This table lists the density of states near the Fermi level, change in volume per atom and distance to the site's neighbours of 8 zinc-doped crystals. All values were calculated with PBE in the unnamed code.

```
crystal	crystal structure	defect	DOS within 0.4 eV of the Fermi level (states/eV per atom)	change in volume (%)	mean distance to neighbours (Å)
Ag3Sn	Pmmn	Zn-doped, cell of 32 atoms	0.287	-0.18	2.997
Li5Al4	C2/m	Zn-doped, cell of 72 atoms	0.166	-0.31	2.903
Nb3Al8	C2/m	Zn-doped, cell of 33 atoms	0.405	-0.03	2.840
Al3Cu2	P-3m1	Zn-doped, +1.6% biaxial strain in the (0001) plane, cell of 45 atoms	0.286	-0.26	2.758
Al3Cu2PtIr2	Cmm2	Zn-doped, cell of 32 atoms	0.376	-0.05	2.702
PtSi	Pnma	Zn-doped, cell of 32 atoms	0.275	0.14	2.685
TiAl6Pt2	I4/mmm	Zn-doped, cell of 36 atoms	0.598	-0.02	2.594
CoNiCu2	Cm	Zn-doped, cell of 24 atoms	0.952	0.88	2.557
```

Zn-doped CoNiCu2 has the largest change in volume per atom in the table, at 0.88 %. The smallest change in volume per atom belongs to Zn-doped Li5Al4, at −0.31 %. Across the table, a larger distance to the site's neighbours tends to go with a smaller change in volume per atom. Zn-doped Ag3Sn and Zn-doped Li5Al4 go against this tendency. Zn-doped Ag3Sn has the larger distance to the site's neighbours of the two (2.997 Å against 2.903 Å), yet its change in volume per atom (−0.18 %) is larger than that of Zn-doped Li5Al4 (−0.31 %). If you separate the 5 crystals that contain aluminium from the others, their mean change in volume per atom is −0.13 %, against 0.28 % for the remainder.